Calculated surface energy and mean nearest-neighbour distance for films with (0001) faces

Here are the surface energy and mean nearest-neighbour distance I got for 8 films with (0001) faces. All values were calculated in Quantum ESPRESSO with PBEsol.

```
crystal	crystal structure	film	surface energy (J/m²)	mean nearest-neighbour distance (Å)
Sb(0001)	R-3m	11.0 Å	0.28	2.92
Sc2O3(0001)	P-3m1	5.5 Å	0.61	2.11
La2O3(0001)	P-3m1	6.0 Å	0.77	2.41
Sn3N4(0001)	P6_3/m	3.4 Å	0.90	2.02
In3Ni2(0001)	P-3m1	10.6 Å	1.21	2.62
Sc(0001)	hcp	5.1 Å	1.30	3.01
TiNiO3(0001)	R-3	13.6 Å	1.50	1.88
Tc(0001)	hcp	4.4 Å	2.59	2.52
```

Plotting the surface energy against the mean nearest-neighbour distance for these crystals gave no clear pattern. The smallest mean nearest-neighbour distance belonged to TiNiO3(0001) (1.88 Å) and the largest mean nearest-neighbour distance to Sc(0001) (3.01 Å).